We take 9 sheets that contain bismuth and compare their band gap and ionisation energy, calculated with PBEsol+D3(BJ) using GPAW. Structure relaxation was done first, with PBE+D3(BJ), and the values here build on those structures.

| crystal | form | band gap (eV) | ionisation energy (eV) |
|---|---|---|---|
| BiClO | 2 layers | 2.55 | 7.5 |
| LiBiCl4 | 2 layers | 2.76 | 7.4 |
| LiBiBr4 | 2 layers | 2.39 | 7.0 |
| BiI3 | 2 layers | 2.37 | 6.1 |
| Bi2TeSe2 | 2 layers | 0.69 | 5.3 |
| Bi2Te3 | single layer | 1.06 | 5.2 |
| CaBiS2F | 2 layers | 0.44 | 5.0 |
| Bi3SbTe6 | 2 layers | 0.46 | 4.9 |
| Bi4Sb2Te9 | 2 layers | 0.50 | 4.7 |

A higher ionisation energy usually comes with a larger band gap here, with some exceptions. Compare CaBiS2F and Bi4Sb2Te9. The ionisation energy of CaBiS2F is higher (5.0 eV against 4.7 eV), but its band gap is smaller (0.44 eV against 0.50 eV). Averaged over the 4 crystals that contain tellurium, the ionisation energy is 5.0 eV, against 6.6 eV for the rest.